**Computed band gaps for a set of crystals of three elements**

For 10 crystals of three elements, the band gaps are given in the following table. The values were obtained from calculations with HSE12 in VASP 6.6.1. Before these calculations, the crystal structures had been relaxed with HSE06. The mean atomic mass in the table is not a result of the calculations. It follows directly from the formula.

```
crystal          band gap (eV)  mean atomic mass (u)
Ge2Bi2Te5 (Cm)            0.49                133.47
Ge2Bi2Se5 (Cm)            0.77                106.45
AgInTe2 (I-42d)           1.25                119.47
ZnGeAs2 (I-42d)           1.31                 71.96
Al2BAs3 (Imm2)            1.67                 48.26
ZnSnP2 (I-42d)            2.01                 61.51
TaNO (P2_1/c)             3.50                 70.32
Mn2As2O7 (C2/m)           3.51                 33.79
ZrSn3O8 (I-42m)           4.06                 47.95
ZrTiO4 (I-4m2)            4.28                 33.85
```

For ZrTiO4, the band gap is largest in the table, at 4.28 eV. For Ge2Bi2Te5, it is smallest, at 0.49 eV. In general, the band gap tends to be smaller where the mean atomic mass is higher. This is a tendency, not a strict rule. The trend does not hold everywhere. Compared with Al2BAs3, TaNO has a higher mean atomic mass (70.32 u against 48.26 u), but its band gap is larger (3.50 eV against 1.67 eV). Al2BAs3 and ZrSn3O8 have nearly the same mean atomic mass, 48.26 u and 47.95 u, but clearly different values of band gap: 1.67 eV for Al2BAs3 and 4.06 eV for ZrSn3O8.